**Mean nearest-neighbour distance, minimum direct gap and formation energy for a set of crystals of four elements**

This table covers 18 crystals of four elements. Its columns show the mean nearest-neighbour distance, minimum direct gap and formation energy. Each value is the result of a calculation with PW91, done in SIESTA.

\begin{tabular}{lrrrr}
\hline
crystal & structure & mean nearest-neighbour distance (Å) & minimum direct gap (eV) & formation energy (eV/atom) \\
\hline
Sr2HfSnO6 & I4/m & 2.192 & 3.6 & -2.8775 \\
LaAlBi2O6 & R3 & 2.112 & 2.8 & -2.1303 \\
TiCd2SiO6 & Fm-3m & 1.982 & 0.5 & -2.0958 \\
ScAlSb2O6 & C2/m & 1.984 & 1.4 & -2.0557 \\
Ca2TiSiO6 & Fm-3m & 1.985 & 2.4 & -3.1347 \\
Ba4GeTe4Se & R3m & 3.344 & 0.9 & -1.5584 \\
Li2Al3AgO6 & C2/m & 2.013 & 2.8 & -2.4358 \\
LiYTi2O6 & Pmn2\_1 & 1.937 & 3.0 & -3.1863 \\
SrZrAl2O6 & P4/mmm & 1.999 & 2.3 & -3.1743 \\
SrCaTi2O6 & P4/mmm & 2.116 & 1.9 & -3.3146 \\
Y2TaNbO8 & C2 & 1.971 & 3.8 & -3.4318 \\
Mg2ZnCdO4 & P4/mmm & 2.231 & 2.0 & -1.9758 \\
SrHgPI & Pmm2 & 2.852 & 1.1 & -0.8793 \\
YTi2AuO6 & Pmn2\_1 & 1.963 & 1.4 & -2.6913 \\
AlInCu2O4 & P2/m & 1.913 & 1.0 & -1.5533 \\
La2BeAs2Te & P-6m2 & 2.587 & 1.6 & -0.8802 \\
SrZr2PbO6 & P4/mmm & 2.257 & 3.0 & -3.0029 \\
BaHfAl2O6 & P4/mmm & 2.016 & 2.5 & -2.9487 \\
\hline
\end{tabular}

Y2TaNbO8 has the largest minimum direct gap in the table, at 3.8 eV. TiCd2SiO6 has the smallest, at 0.5 eV. The minimum direct gap and the formation energy tend to move in opposite directions. Where the minimum direct gap is larger, the formation energy is usually lower. Not every crystal fits. Sr2HfSnO6 has a larger minimum direct gap than SrCaTi2O6, 3.6 eV against 1.9 eV. Yet its formation energy is higher, −2.8775 eV/atom against −3.3146 eV/atom. 15 crystals in the table contain oxygen. Their mean minimum direct gap is 2.3 eV. For the rest, it is 1.2 eV.